### Band gap and density of crystals of two elements

This file holds band gap and density for 8 crystals of two elements. The values come from HSE12 calculations run in VASP 6.6.1. Unlike the other values, the mean atomic mass does not come from the calculations. It is fixed by the formula.

```
crystal           band gap (eV)  mean atomic mass (u)  density (g/cm³)
TaPt (CsCl type)            0.0                   188             18.8
AuSn (NiAs type)            0.0                   158             11.5
HgTe (wurtzite)             0.3                   164              7.8
AlN (rock salt)             6.6                    20              4.2
ScN (rock salt)             1.2                    29              4.3
InSb (wurtzite)             0.6                   118              5.7
HfSe (WC type)              0.0                   129             11.4
TiSe (WC type)              0.0                    63              6.4
```

As a rule of thumb, a larger band gap comes with a lower density in this table. Some crystals do not follow it. One exception is HgTe. It has a larger band gap than TiSe (0.3 eV against 0.0 eV), but its density is higher (7.8 g/cm³ against 6.4 g/cm³).